### A table of minimum direct gap and mean nearest-neighbour distance for crystals that contain magnesium

We begin with a table of 14 crystals that contain magnesium and their minimum direct gap and mean nearest-neighbour distance. The values come from calculations with r2SCAN, carried out in VASP.

```
crystal	structure	minimum direct gap (eV)	mean nearest-neighbour distance (Å)
Mg3ZnTe4	Cmmm	0.74	2.83
Ca2Mg4Bi3As	P3m1	1.03	2.90
MgZnCd2Te4	Pm	1.49	2.74
BaMg2P2	I4/mmm	1.64	2.77
MgGa2Se4	I-42m	1.68	2.45
MgBeSe2	R-3m	1.93	2.56
MgCdO2	R-3m	2.46	2.19
MgZn2O3	P-3m1	2.58	2.12
MgZn4S5	R3m	2.83	2.34
Mg2SiSnO6	Cm	2.95	1.83
Sr2MgWO6	Fm-3m	3.34	2.11
MgZnO2	I4_1/amd	3.88	2.10
Mg3ZnO4	Pm-3m	4.32	2.11
MgBe2N2	P-3m1	5.87	1.85
```

If we compare the minimum direct gap with the mean nearest-neighbour distance, we see a general tendency for a larger minimum direct gap to come with a smaller mean nearest-neighbour distance. Mg3ZnO4 and Mg2SiSnO6 are one example that goes against this tendency. Mg3ZnO4 has the larger minimum direct gap (4.32 eV against 2.95 eV), but its mean nearest-neighbour distance is larger: 2.11 Å against 1.83 Å. Among the crystals in the table, Ca2Mg4Bi3As has the largest mean nearest-neighbour distance (2.90 Å), and Mg2SiSnO6 has the smallest mean nearest-neighbour distance (1.83 Å).